Calculations with PBE, carried out in VASP, provided the volume per atom and degree of spin polarisation near the Fermi level of the 6 crystals of four elements given in the table. The volumes obtained with PBE are, as a rule, slightly larger than the measured ones, which makes the densities slightly too low.

```
crystal,structure,volume per atom (Å³),degree of spin polarisation (%)
Na2MoBr3Cl3,R3m,30.67,100.0
Ti3Pb3S2O2,C2,20.16,0.7
La2CoNiS6,R-3,18.77,12.0
Zr2VIr3Si3,Amm2,15.49,9.5
Ba2NaRuO6,Fm-3m,14.43,49.6
Ti4CoNiCu2,P4mm,14.00,17.8
```

The volume per atom does not follow the degree of spin polarisation near the Fermi level in any clear way for these crystals. Of the crystals listed, Na2MoBr3Cl3 has the highest degree of spin polarisation near the Fermi level (100.0 %) and Ti3Pb3S2O2 the lowest degree of spin polarisation near the Fermi level (0.7 %).